We calculated the maximum atomic spin moment and distance to the site's neighbours of 9 point defects in crystals that contain titanium. The method was PBEsol, and the program was VASP. The results are in the table.

```
crystal     crystal structure                      defect  max. spin moment of an atom (μB)  mean distance to neighbours (Å)
Mg2TiSiO6                  R3  In-doped, cell of 40 atoms                              0.10                           2.1267
TiSiC2                   P3m1  Ta-doped, cell of 36 atoms                              0.11                           2.0232
TiNiO3                    R-3  Ta-doped, cell of 40 atoms                              1.45                           1.9984
Ti2NbMoSi4               Pmm2  Mn-doped, cell of 32 atoms                              1.83                           2.6140
TiCrN2                 P4/mmm                    12.5% Mo                              2.30                           2.1394
HfTiC2                 P4/mmm                      25% Mn                              2.37                           2.2053
TiMnNi2O6                  R3  Co-doped, cell of 40 atoms                              2.39                           2.0196
TiVO3                     R3c  Mn-doped, cell of 40 atoms                              3.98                           2.0852
SrTiO3       cubic perovskite  Gd-doped, cell of 40 atoms                              6.43                           2.1005
```

Of all the crystals, Gd-doped SrTiO3 reached the largest maximum atomic spin moment: 6.43 μB. In-doped Mg2TiSiO6 had the smallest maximum atomic spin moment: 0.10 μB. Knowing the distance to the site's neighbours did not help to predict the maximum atomic spin moment here. The two were not clearly related. Among the crystals that contain silicon, 3 in all, the maximum atomic spin moment averaged 0.68 μB. The remaining crystals averaged 3.15 μB.